# Calculated minimum optical phonon frequency and volume per atom of crystals of space group P6/mmm

This section reports the minimum optical phonon frequency and volume per atom of 7 crystals of space group P6/mmm. The values were computed at the AM05 level using SIESTA.

```
crystal  min. optical phonon at Γ (cm⁻¹)  volume per atom (Å³)
HfB2                               457.0                  9.75
CaAg5                               37.7                 20.50
NaIn2                               35.4                 25.91
LaAg5                               20.7                 20.76
NaAu2                               10.4                 18.84
NaAg2                              −59.8                 19.11
Li3N                               −82.4                 11.42
```

The minimum optical phonon frequency ranges from −82.4 cm⁻¹ for Li3N to 457.0 cm⁻¹ for HfB2. In this table, the volume per atom and the minimum optical phonon frequency show no clear relation. A negative value in this table denotes an imaginary phonon frequency. An imaginary frequency indicates that the structure is not stable in this form.